Gap between filled and empty levels and maximum atomic spin moment for aluminium vacancies in crystals that contain nitrogen

The table lists gap between filled and empty levels and maximum atomic spin moment for 14 aluminium vacancies in crystals that contain nitrogen, calculated with PBEsol in VASP.

| crystal | crystal structure | defect | gap between filled and empty levels (eV) | max. spin moment of an atom (μB) |
|---|---|---|---|---|
| Sc2AlInN4 | P3m1 | Al vacancy, cell of 31 atoms | 0.00 | 0.36 |
| Al2Ga3InN6 | Cm | Al vacancy (site 1 of 2), cell of 35 atoms | 0.00 | 0.42 |
| Al4GaInN6 | Cm | Al vacancy (site 2 of 4), cell of 35 atoms | 0.00 | 0.43 |
| ScAlB2N4 | Pm | Al vacancy, cell of 31 atoms | 0.00 | 0.24 |
| AlIn2N3 | P3m1 | Al vacancy, cell of 23 atoms | 0.00 | 0.46 |
| Al2GaN3 | P3m1 | Al vacancy (site 1 of 4), cell of 47 atoms | 0.04 | 0.46 |
| Al3Ga2InN6 | Cm | Al vacancy (site 3 of 3), cell of 35 atoms | 0.06 | 0.46 |
| Al2GaInN4 | Pm | Al vacancy (site 2 of 2), cell of 31 atoms | 0.12 | 0.44 |
| Al2BN3 | – | Al vacancy, sheet, cell of 23 atoms | 0.17 | 0.56 |
| YScAl4N6 | Cm | Al vacancy (site 2 of 2), cell of 35 atoms | 0.21 | 0.44 |
| ScAl2Ga3N6 | Cm | Al vacancy (site 1 of 2), cell of 35 atoms | 0.25 | 0.49 |
| InAlN2 | I-42d | Al vacancy, cell of 31 atoms | 0.26 | 0.44 |
| GaAlN2 | C222 | Al vacancy, −1.5% biaxial strain in the (110) plane, cell of 31 atoms | 0.45 | 0.42 |
| GaAl3N4 | P-43m | Al vacancy, cell of 31 atoms | 0.49 | 0.42 |

Here the gap between filled and empty levels says little about the maximum atomic spin moment. Among the 7 crystals that contain indium, the mean gap between filled and empty levels is 0.06 eV. Among the others it is 0.23 eV.